**Results for crystals of three elements: effective electron mass and effective hole mass**

The following table lists 9 crystals of three elements together with their effective electron mass and effective hole mass, values that were obtained from LAK calculations carried out in VASP 6.6.1. The geometries were not relaxed anew here, but taken from an earlier relaxation with PBEsol. Whereas the other quantities were calculated, the mean atomic mass is obtained directly from the formula of each crystal.

```
crystal            electron mass (mₑ)  mean atomic mass (u)  hole mass (mₑ)
GaIn7N8 (P3m1)                  0.062                  61.6           0.201
ZrSiC2 (P6_3mc)                 0.257                  35.8           0.309
Mn3Se2S (C2/m)                  1.181                  59.1           0.346
MgZn2Se3 (Imm2)                 0.180                  65.3           0.409
Sc3InN4 (R-3m)                  0.475                  38.2           0.422
MgZn2S3 (Imm2)                  0.247                  41.9           0.542
LiCO2 (P2_1/c)                  2.511                  12.7           1.760
TaSbO5 (Pmc2_1)                 0.473                  54.7           2.118
MgCrO4 (I4_1/amd)               1.563                  23.4           3.344
```

Broadly speaking, the mean atomic mass falls as the effective electron mass rises in this set, so that crystals with a larger effective electron mass mostly show a lower mean atomic mass. Mn3Se2S runs against this tendency: its effective electron mass of 1.181 mₑ is larger than that of ZrSiC2 (0.257 mₑ), yet its mean atomic mass, 59.1 u, is higher than the 35.8 u found for ZrSiC2.